**Record of mean nearest-neighbour distance and formation energy for crystals that contain arsenic**

For 14 crystals that contain arsenic, the mean nearest-neighbour distance and formation energy were calculated with PBE using GPAW 26.7.0. The results are tabulated below.

| crystal | structure | mean nearest-neighbour distance (Å) | formation energy (eV/atom) |
|---|---|---|---|
| Cu2SnAsP | P4mm | 2.53 | 0.08 |
| In4SbAs3 | Pmm2 | 2.70 | −0.21 |
| Zn4SbAs | P4mm | 2.72 | 0.13 |
| LiFeAs | P4/nmm | 2.47 | −0.43 |
| AlGaSbAs | Pc | 2.54 | −0.27 |
| Sn4SbAs3 | Pm-3m | 2.95 | −0.01 |
| TiAs | NiAs type | 2.61 | −0.91 |
| Ga2InSbAs2 | I-4m2 | 2.58 | −0.24 |
| Li2As3 | C2/m | 2.49 | −0.27 |
| Si3As4 | P6_3/m | 2.41 | 0.20 |
| BaPbAsI | Pmm2 | 3.06 | −0.74 |
| Sr2AgAuAs2 | P-6m2 | 2.88 | −0.86 |
| Ga3AlAs4 | Cm | 2.49 | −0.37 |
| NaHg4As3 | P4/mmm | 2.82 | 0.02 |

No clear relation between the mean nearest-neighbour distance and the formation energy was seen in this table. At the top of the range for mean nearest-neighbour distance stood BaPbAsI with 3.06 Å, and at the bottom stood Si3As4 with 2.41 Å.

Some of these crystals exist only on paper. Calculations of this kind gave no indication whether all of them can be made.